# The maximum atomic spin moment and density of states near the Fermi level of point defects in crystals that contain oxygen

Below you will find 7 point defects in crystals that contain oxygen. Their maximum atomic spin moment and density of states near the Fermi level were calculated with PBEsol, and SIESTA was the program used. For the geometry, the structures were taken as relaxed earlier with r2SCAN.

| crystal | crystal structure | defect | max. spin moment of an atom (μB) | DOS within 0.4 eV of the Fermi level (states/eV per atom) |
|---|---|---|---|---|
| Ba3FeBi2O9 | P-3m1 | O interstitial, cell of 31 atoms | 3.596 | 0.1 |
| Zn2CdCuO4 | P3m1 | 25% F | 0.000 | 0.2 |
| TaNbV2O8 | Cmm2 | V vacancy (site 2 of 2), cell of 23 atoms | 1.157 | 0.3 |
| Cu3Sn4O12 | Im-3 | 12.5% Ge | 0.167 | 0.3 |
| Y3TiO6 | P-62m | 8.33% P | 0.264 | 0.4 |
| Sr2TiFeO6 | Fm-3m | Ca-doped, cell of 40 atoms | 1.809 | 0.4 |
| Sr2Fe2Se2OF2 | I4/mmm | Fe interstitial, cell of 37 atoms | 3.470 | 0.4 |

Looking down the column, the O interstitial in Ba3FeBi2O9 has the largest maximum atomic spin moment in the table (3.596 μB), while Zn2CdCuO4 with 25% F has the smallest (0.000 μB). In this set of crystals, the density of states near the Fermi level does not tell us much about the maximum atomic spin moment. The two show no clear connection. If we average separately, the 3 crystals that contain iron reach a mean maximum atomic spin moment of 2.958 μB, and the rest reach 0.397 μB.